We calculated the formation energy and Fermi velocity of 7 crystals that contain bismuth with PBE in VASP 6.6.1. The results are collected in the table.

| crystal | formation energy (eV/atom) | mean Fermi velocity (×10⁵ m/s) |
|---|---|---|
| Ag2SnBi (P-6m2) | 0.13 | 10.3 |
| ZnSnBi2 (R3m) | 0.07 | 5.6 |
| PbBi (P4/mmm) | 0.04 | 11.0 |
| AlBiAsP (Pmm2) | -0.04 | 5.3 |
| MgRuBiP (R3m) | -0.05 | 4.8 |
| ErBi (rock salt) | -0.75 | 0.8 |
| LaBi (CsCl type) | -0.83 | 3.2 |

In general, the formation energy is higher where the Fermi velocity is higher. The tendency fails for PbBi and Ag2SnBi. Although PbBi has the higher Fermi velocity, 11.0 ×10⁵ m/s against 10.3 ×10⁵ m/s, its formation energy of 0.04 eV/atom is lower than the 0.13 eV/atom of Ag2SnBi. Ag2SnBi shows the highest formation energy in the table, 0.13 eV/atom, while LaBi shows the lowest, -0.83 eV/atom.